For this exercise we take 14 zinc vacancies in crystals that contain tellurium and tabulate their maximum shift of a host atom, outward shift of the neighbours and defect formation energy. Every value was calculated with r2SCAN, using the unnamed code.

| crystal | crystal structure | defect | max. shift of a host atom (Å) | mean outward shift of neighbours (Å) | defect formation energy (eV) |
|---|---|---|---|---|---|
| Zn2BeTeSe2 | P3m1 | Zn vacancy (next to 4 Se), cell of 23 atoms | 0.116 | −0.07 | 3.27 |
| MgZnTe2 | R3m | Zn vacancy (site 1 of 2), cell of 31 atoms | 0.130 | −0.02 | 2.89 |
| Zn3TeSeS | P3m1 | Zn vacancy (next to 1 S and 3 Se), cell of 35 atoms | 0.163 | −0.05 | 3.33 |
| Zn5Te3S2 | R3m | Zn vacancy (site 2 of 5), cell of 29 atoms | 0.221 | −0.21 | 2.16 |
| MgZn6Te7 | R3m | Zn vacancy (site 2 of 6), cell of 41 atoms | 0.225 | −0.13 | 2.77 |
| MgZn6Te2Se5 | R3m | Zn vacancy (site 2 of 6), cell of 41 atoms | 0.236 | −0.22 | 2.10 |
| Zn3TeO6 | R3 | Zn vacancy (site 1 of 3), cell of 39 atoms | 0.244 | 0.13 | 6.19 |
| ZnHg2Te3 | Cm | Zn vacancy (site 1 of 2), cell of 23 atoms | 0.250 | −0.14 | 2.09 |
| ZnHg3Te2Se2 | Cm | Zn vacancy, cell of 31 atoms | 0.275 | −0.07 | 2.20 |
| Zn3Cd2Te2S3 | R3m | Zn vacancy (site 2 of 3), cell of 29 atoms | 0.282 | 0.15 | 3.50 |
| ZnCdTe2 | R3m | Zn vacancy, cell of 27 atoms | 0.285 | −0.08 | 2.69 |
| Zn2Hg3Te4Se | R3m | Zn vacancy (next to 4 Te), cell of 29 atoms | 0.289 | −0.12 | 2.09 |
| Zn5Te2S3 | C2 | Zn vacancy (site 3 of 3), cell of 39 atoms | 0.589 | −0.23 | 2.78 |
| Zn5TeSe3S | Imm2 | Zn vacancy (site 2 of 5), cell of 29 atoms | 0.605 | −0.23 | 2.50 |

The outward shift of the neighbours and the defect formation energy broadly rise together: the crystals with a larger outward shift of the neighbours are, for the most part, those with a higher defect formation energy. Compare the Zn vacancy in Zn2Hg3Te4Se with the Zn vacancy in Zn5Te2S3. The outward shift of the neighbours of the Zn vacancy in Zn2Hg3Te4Se is larger (−0.12 Å against −0.23 Å), while its defect formation energy is lower (2.09 eV against 2.78 eV). The defects are neutral, and their energies are for atoms exchanged with the pure elements.